# Crystals of space group P3m1: lattice parameter a and estimated Vickers hardness

We ran r2SCAN calculations in GPAW 26.7.0 for 8 crystals of space group P3m1 and report their lattice parameter a and estimated Vickers hardness in the following table.

| crystal | a (Å) | estimated Vickers hardness (GPa) |
|---|---|---|
| GeSiC2 | 3.15 | 27.2 |
| Si3Ge | 3.87 | 9.8 |
| AlGaInP3 | 3.97 | 6.8 |
| AlGaInAs3 | 4.12 | 5.8 |
| AlInAsP | 4.08 | 5.7 |
| GaInAs2 | 4.15 | 5.2 |
| Ga3InSb3As | 4.31 | 4.6 |
| AlGaInSb3 | 4.44 | 4.4 |

As a rule, the estimated Vickers hardness tends to be lower where the lattice parameter a is larger. An example that does not fit is AlGaInAs3, whose lattice parameter a (4.12 Å) is larger than that of AlInAsP (4.08 Å), although its estimated Vickers hardness (5.8 GPa) is higher than that of AlInAsP (5.7 GPa). GeSiC2 has the highest estimated Vickers hardness in the table, 27.2 GPa, and AlGaInSb3 the lowest, 4.4 GPa.